Below are 13 crystals that contain lanthanum. The columns give their density and volume per atom. These values come from CHGNet 0.3.0 calculations in the chgnet package. Unlike the other values, the mean atomic mass is not computed. It comes from the formula alone.

```json
[
  {"crystal": "LaLuAl2O6", "structure": "I-42m", "density (g/cm³)": 7.28, "mean atomic mass (u)": 46.4, "volume per atom (Å³)": 10.6},
  {"crystal": "LaAl2BiO6", "structure": "I-42m", "density (g/cm³)": 7.44, "mean atomic mass (u)": 49.8, "volume per atom (Å³)": 11.1},
  {"crystal": "La2MnAlO6", "structure": "P4/mmm", "density (g/cm³)": 6.48, "mean atomic mass (u)": 45.6, "volume per atom (Å³)": 11.7},
  {"crystal": "LaMgScO4", "structure": "I4mm", "density (g/cm³)": 5.13, "mean atomic mass (u)": 38.9, "volume per atom (Å³)": 12.6},
  {"crystal": "NaLaTaRuO6", "structure": "F-43m", "density (g/cm³)": 7.06, "mean atomic mass (u)": 54.0, "volume per atom (Å³)": 12.7},
  {"crystal": "LaScZnO4", "structure": "I4mm", "density (g/cm³)": 5.76, "mean atomic mass (u)": 44.7, "volume per atom (Å³)": 12.9},
  {"crystal": "La2NiO4", "structure": "I4/mmm", "density (g/cm³)": 6.55, "mean atomic mass (u)": 57.2, "volume per atom (Å³)": 14.5},
  {"crystal": "La2CuO4", "structure": "I4/mmm", "density (g/cm³)": 6.60, "mean atomic mass (u)": 57.9, "volume per atom (Å³)": 14.6},
  {"crystal": "LaNi3", "structure": "R-3m", "density (g/cm³)": 8.52, "mean atomic mass (u)": 78.7, "volume per atom (Å³)": 15.4},
  {"crystal": "Sr2LaTaO6", "structure": "P4/mmm", "density (g/cm³)": 6.04, "mean atomic mass (u)": 59.1, "volume per atom (Å³)": 16.3},
  {"crystal": "LaPtSi3", "structure": "I4mm", "density (g/cm³)": 7.51, "mean atomic mass (u)": 83.6, "volume per atom (Å³)": 18.5},
  {"crystal": "LaIn3", "structure": "Cu3Au type", "density (g/cm³)": 7.28, "mean atomic mass (u)": 120.8, "volume per atom (Å³)": 27.5},
  {"crystal": "Cs2LiLaCl6", "structure": "P4/mmm", "density (g/cm³)": 3.16, "mean atomic mass (u)": 62.4, "volume per atom (Å³)": 32.8}
]
```

Crystals with a larger volume per atom mostly have a higher mean atomic mass as well. This is a tendency, not a strict rule. Compare LaMgScO4 with LaLuAl2O6. The volume per atom is larger for LaMgScO4, at 12.6 Å³ against 10.6 Å³. The mean atomic mass of LaMgScO4, 38.9 u, is nevertheless lower than that of LaLuAl2O6, 46.4 u. The mean volume per atom is 13.0 Å³ for the 9 crystals that contain oxygen. It is 23.6 Å³ for the others. The largest volume per atom belongs to Cs2LiLaCl6, with 32.8 Å³. The smallest belongs to LaLuAl2O6, with 10.6 Å³.